### Crystals of space group Pbam that contain tin: lattice parameter c and volume per atom

For 13 crystals of space group Pbam that contain tin we calculated the lattice parameter c and volume per atom with PBE in VASP 6.6.1, and the results are gathered in the table below.

| crystal | c (Å) | volume per atom (Å³) |
|---|---|---|
| La5Ni2Sn4 | 4.216 | 26.81 |
| Co2Rh3Sn2P | 3.989 | 14.76 |
| Fe5Sn2As | 4.245 | 14.41 |
| FeRh4Ge2Sn | 3.963 | 15.16 |
| Tm2Co2Sn | 3.919 | 19.19 |
| Ca2SnO4 | 3.308 | 13.49 |
| La2SnS5 | 4.045 | 22.82 |
| Mg2SnO4 | 3.108 | 11.50 |
| Cd2SnO4 | 3.248 | 13.31 |
| Zn2SnO4 | 3.309 | 12.10 |
| V2Rh3Sn2As | 4.379 | 15.98 |
| Ba2SnO4 | 3.502 | 17.33 |
| Mn5Ge2Sn | 3.667 | 13.98 |

The lattice parameter c and the volume per atom broadly move together here, with a larger lattice parameter c typically paired with a larger volume per atom. The tendency does not hold for Fe5Sn2As and Tm2Co2Sn. Although the lattice parameter c of Fe5Sn2As is larger (4.245 Å against 3.919 Å), its volume per atom is smaller than that of Tm2Co2Sn (14.41 Å³ against 19.19 Å³). Averaged over the 5 crystals that contain oxygen, the volume per atom is 13.55 Å³, compared with 17.89 Å³ for the rest.

Measured volumes are usually slightly smaller than those from PBE, so the calculated densities tend to be slightly too low.